The following table contains calculated formation energy and volume per atom for 13 crystals that contain potassium. All calculations used r2SCAN and were run in the unnamed plane-wave code.

| crystal | formation energy (eV/atom) | volume per atom (Å³) |
|---|---|---|
| KSrZr2O6 (P4/mmm) | -3.103 | 14.4 |
| KZr2BiO6 (C2/m) | -2.680 | 18.3 |
| RbKW2O6 (Fm-3m) | -2.273 | 12.3 |
| K4I3Cl (Im-3m) | -1.837 | 36.8 |
| K4MoCO6 (C2) | -1.774 | 16.9 |
| KCa2OsO6 (Fm-3m) | -1.745 | 14.8 |
| KNaMnCl6 (P312) | -1.605 | 28.2 |
| KNa2LiO2 (I4mm) | -1.388 | 16.1 |
| KLiBi2O6 (R3m) | -0.959 | 14.9 |
| RbK2Bi (Heusler) | -0.510 | 41.0 |
| Rb3K3Bi2 (P-6m2) | -0.488 | 48.7 |
| KHgAs (P6_3/mmc) | -0.460 | 29.9 |
| RbKBa5Sr (Amm2) | 0.124 | 69.2 |

In most cases, a crystal whose volume per atom is larger also has a formation energy that is higher. The trend does not hold for K4I3Cl and KLiBi2O6. The volume per atom is larger for K4I3Cl (36.8 Å³) than for KLiBi2O6 (14.9 Å³), but the formation energy of K4I3Cl, -1.837 eV/atom, is lower than the -0.959 eV/atom of KLiBi2O6. KZr2BiO6 and KCa2OsO6 also run counter to the trend: although the volume per atom of KZr2BiO6 is larger (18.3 Å³ compared with 14.8 Å³), its formation energy, at -2.680 eV/atom, is lower than that of KCa2OsO6, at -1.745 eV/atom.